### Films that contain indium: work function and mean nearest-neighbour distance

Calculations with PBEsol in VASP 6.6.1 gave the work function and mean nearest-neighbour distance of the 14 films that contain indium in this table.

```
crystal            crystal structure                     film  work function (eV)  mean nearest-neighbour distance (Å)
LiInSn(110)             half-Heusler                    9.4 Å               3.741                               2.8651
InN(110)                   rock salt                   11.5 Å               4.513                               2.2699
AlIn2SbP2(11-20)               P-3m1                    5.7 Å               4.428                               2.6002
InAu2Ge3(311)                      –   8 Å, In at the surface               4.254                               2.6013
In2SbP(11-20)                   R-3m                    5.9 Å               4.155                               2.7155
In3Ag2(10-10)                  P-3m1                    8.1 Å               4.148                               2.7846
InCd2Au(100)                       –   7 Å, Cd at the surface               4.167                               2.9346
Ta6Ga2InC3(10-10)                  –   8 Å, In at the surface               4.258                               2.3075
Ca2In(010)                      Pnma                   10.6 Å               3.166                               3.2774
Ga2InB2P5(100)                 I-4m2                    5.4 Å               4.958                               2.1457
AlIn2Ni2(0001)                     –  10 Å, Al at the surface               4.371                               2.5122
In2AgAsSe2(100)                I-4m2                   10.7 Å               4.720                               2.5909
GaIn2Sb2As(010)                 Imm2                    5.7 Å               4.916                               2.7968
Sc5Al6In9(111)                     –  13 Å, Al at the surface               4.205                               3.0481
```

As a tendency, the mean nearest-neighbour distance is smaller where the work function is larger. Compare GaIn2Sb2As(010) and Ta6Ga2InC3(10-10): GaIn2Sb2As(010) has the larger work function (4.916 eV, 4.258 eV), but the larger mean nearest-neighbour distance (2.7968 Å, 2.3075 Å). Ga2InB2P5(100) has the largest work function in the table, 4.958 eV. Ca2In(010) has the smallest work function, 3.166 eV.